### Films that contain selenium: mean nearest-neighbour distance and surface energy

We calculated the mean nearest-neighbour distance and surface energy for 7 films that contain selenium with PET-OMat-S+D3(BJ) in UPET 0.3.1, and the results are listed below.

\begin{tabular}{lrrrr}
\hline
crystal & crystal structure & film & mean nearest-neighbour distance (Å) & surface energy (J/m²) \\
\hline
CdSe(10-10) & wurtzite & 11.2 Å & 2.613 & 0.41 \\
Cd5Te2Se3(100) & Imm2 & 9.0 Å & 2.657 & 0.39 \\
Mg2Zn3SnSe3S3(10-10) & P31m & 6.0 Å & 2.397 & 0.49 \\
HgSe(110) & zinc blende & 11.1 Å & 2.642 & 0.31 \\
Zn3CdSe2S2(11-20) & P3m1 & 4.0 Å & 2.344 & 0.42 \\
MgCd2Se3(100) & I-4m2 & 4.3 Å & 2.558 & 0.45 \\
GaInAg2Se4(100) & I-4 & 6.0 Å & 2.454 & 0.68 \\
\hline
\end{tabular}

Of all the crystals in the table, Cd5Te2Se3(100) has the largest mean nearest-neighbour distance, 2.657 Å, and Zn3CdSe2S2(11-20) has the smallest, 2.344 Å. As a general tendency, the mean nearest-neighbour distance is smaller where the surface energy is higher. Here is one case that does not fit: the surface energy is 0.68 J/m² for GaInAg2Se4(100) and 0.42 J/m² for Zn3CdSe2S2(11-20), while the mean nearest-neighbour distance is 2.454 Å for GaInAg2Se4(100) and 2.344 Å for Zn3CdSe2S2(11-20), so GaInAg2Se4(100) has the larger mean nearest-neighbour distance of the two.